### Ionisation energy, band gap and electron affinity of films that contain germanium

The values in the following table are ionisation energy, band gap and electron affinity for 11 films that contain germanium, all computed with revTPSS in VASP 6.6.1. The crystal structures had been relaxed with PBEsol before these calculations.

```
crystal            crystal structure                    film  ionisation energy (eV)  band gap (eV)  electron affinity (eV)
Sc2GeTe2Se2(100)                Imm2                   8.4 Å                   4.461           0.42                    4.04
Ge2TeS(11-20)                    R3m                   8.0 Å                   4.803           0.75                    4.05
SiGeO4(110)                   C222_1                  15.0 Å                   8.333           4.46                    3.87
GeSnO4(100)                        –  10 Å, O at the surface                   7.800           0.80                    7.00
Si2GeN4(010)                  P2_1/m                   7.4 Å                   5.845           1.24                    4.61
Ge5Te2Se2S(010)                   Cm                   8.0 Å                   4.741           0.53                    4.21
GePbSeS(100)                  Pmn2_1                   8.1 Å                   4.641           0.98                    3.66
GeSn2Te2Se(11-20)               P3m1                   4.3 Å                   4.680           0.91                    3.77
GeO2(0001)                    P3_121                   7.6 Å                   8.268           3.04                    5.23
SiGe(110)                zinc blende         7.8 Å, H-capped                   4.652           1.21                    3.44
GeC(10-10)                  wurtzite        14.0 Å, H-capped                   4.381           2.43                    1.95
```

The highest ionisation energy in the table belongs to SiGeO4(110) (8.333 eV), the lowest to GeC(10-10) (4.381 eV). Broadly, a higher ionisation energy comes with a larger electron affinity in this table, although the pattern is not strict. The tendency does not hold for SiGeO4(110) and Si2GeN4(010). Although SiGeO4(110) has the higher ionisation energy, 8.333 eV compared with 5.845 eV, its electron affinity of 3.87 eV is smaller than the 4.61 eV of Si2GeN4(010). Comparing GeSn2Te2Se(11-20) with Sc2GeTe2Se2(100) gives one more exception. The electron affinity of GeSn2Te2Se(11-20) is smaller than that of Sc2GeTe2Se2(100) (3.77 eV and 4.04 eV), even though GeSn2Te2Se(11-20) has the higher ionisation energy (4.680 eV and 4.461 eV). Sc2GeTe2Se2(100) and GeC(10-10) have nearly the same ionisation energy (4.461 eV and 4.381 eV), but their electron affinities differ clearly, 4.04 eV against 1.95 eV. The 3 crystals that contain oxygen have a mean ionisation energy of 8.134 eV, the others one of 4.776 eV.